## Calculated density of states near the Fermi level, net spin moment per atom and degree of spin polarisation near the Fermi level for crystals of three elements

The table lists the density of states near the Fermi level, net spin moment per atom and degree of spin polarisation near the Fermi level of 10 crystals of three elements, calculated with r2SCAN+rVV10 in VASP. The crystal structures had been relaxed with rVV10 before these calculations.

```
crystal  structure  DOS within 0.2 eV of the Fermi level (states/eV per atom)  net moment per atom (μB)  degree of spin polarisation (%)
ScVBr6       P-31m                                                      0.670                     0.250                           100.00
Pt2MoS6       C2/m                                                      0.168                     0.222                            94.83
VMoBr6       P-31m                                                      0.184                     0.625                            87.58
VPt2S6        C2/m                                                      0.471                     0.112                            86.34
VSnS4         C2/m                                                      0.469                     0.165                            74.85
ReMoTe4      P-6m2                                                      0.333                     0.160                            74.46
ReTeSe       P-3m1                                                      0.449                     0.325                            73.84
VCrS4        P-6m2                                                      0.355                     0.493                            55.30
ZrMoS4        P2/m                                                      0.407                     0.281                            41.95
VSbS4        P-6m2                                                      0.356                     0.178                            25.41
```

The calculated degree of spin polarisation near the Fermi level was highest for ScVBr6 (100.00 %) and lowest for VSbS4 (25.41 %). The net spin moment per atom showed no clear dependence on degree of spin polarisation near the Fermi level across the table.